### Worked example: mean nearest-neighbour distance and band gap of crystals of space group Pmc2_1

Consider the following 7 crystals of space group Pmc2_1. Their mean nearest-neighbour distance and band gap were calculated using CP2K at the PBE+D3 level, and the results are given in the table.

| crystal | mean nearest-neighbour distance (Å) | band gap (eV) |
|---|---|---|
| GaInAs2 | 2.5265 | 0.00 |
| AgBiO2 | 2.2836 | 0.63 |
| GaInP2 | 2.4221 | 0.86 |
| AlInP2 | 2.4183 | 1.55 |
| TeO2 | 1.9454 | 2.66 |
| SeO2 | 1.7107 | 3.37 |
| SO2 | 1.5340 | 4.05 |

The mean nearest-neighbour distance is largest for GaInAs2 (2.5265 Å) and smallest for SO2 (1.5340 Å). Crystals with a larger mean nearest-neighbour distance tend, on the whole, to have a smaller band gap. Compare GaInP2 with AgBiO2. The mean nearest-neighbour distance of GaInP2 is larger (2.4221 Å against 2.2836 Å), while its band gap is larger (0.86 eV against 0.63 eV).